### Crystals that contain tungsten: computed effective electron mass, effective hole mass, minimum direct gap and mean nearest-neighbour distance

Listed here are the effective electron mass, effective hole mass, minimum direct gap and mean nearest-neighbour distance of 10 crystals that contain tungsten. All values were obtained from PBE calculations run in VASP 6.6.1.

<table>
<tr><th>crystal</th><th>structure</th><th>electron mass (mₑ)</th><th>hole mass (mₑ)</th><th>minimum direct gap (eV)</th><th>mean nearest-neighbour distance (Å)</th></tr>
<tr><td>WMoO6</td><td>P4/n</td><td>0.2</td><td>3.049</td><td>0.54</td><td>1.8208</td></tr>
<tr><td>TiWO5</td><td>Cc</td><td>1.4</td><td>3.415</td><td>2.19</td><td>1.8210</td></tr>
<tr><td>HgWTeO6</td><td>P-42_1m</td><td>0.9</td><td>1.712</td><td>2.43</td><td>1.9029</td></tr>
<tr><td>TiCu2WO6</td><td>R3</td><td>1.0</td><td>2.198</td><td>0.56</td><td>1.9170</td></tr>
<tr><td>Ga3In3WO12</td><td>R3</td><td>0.3</td><td>4.397</td><td>2.09</td><td>1.9695</td></tr>
<tr><td>HfAg2WO6</td><td>C2</td><td>0.8</td><td>1.501</td><td>1.40</td><td>1.9832</td></tr>
<tr><td>Na2WO4</td><td>spinel</td><td>0.5</td><td>4.469</td><td>4.92</td><td>1.9847</td></tr>
<tr><td>K2WO4</td><td>spinel</td><td>0.6</td><td>3.247</td><td>4.87</td><td>2.0810</td></tr>
<tr><td>Rb2WO4</td><td>spinel</td><td>0.7</td><td>3.247</td><td>4.53</td><td>2.1253</td></tr>
<tr><td>W2Pb6Br3ClO10</td><td>Amm2</td><td>1.6</td><td>0.973</td><td>2.60</td><td>2.2765</td></tr>
</table>

The smallest minimum direct gap is obtained for WMoO6 (0.54 eV) and the largest minimum direct gap for Na2WO4 (4.92 eV). Mean nearest-neighbour distance and minimum direct gap follow each other loosely: the crystals with a larger mean nearest-neighbour distance are mostly those with a larger minimum direct gap. A counterexample is given by HfAg2WO6 and HgWTeO6. Although HfAg2WO6 has the larger mean nearest-neighbour distance (1.9832 Å against 1.9029 Å), a smaller minimum direct gap is obtained for it (1.40 eV against 2.43 eV). Although the mean nearest-neighbour distance is nearly equal for HfAg2WO6 (1.9832 Å) and Na2WO4 (1.9847 Å), their minimum direct gap differs clearly: 1.40 eV against 4.92 eV. The series Na2WO4 4.92 eV, K2WO4 4.87 eV, Rb2WO4 4.53 eV differs only in one element, taken from successive rows of the same group. The minimum direct gap falls steadily along it.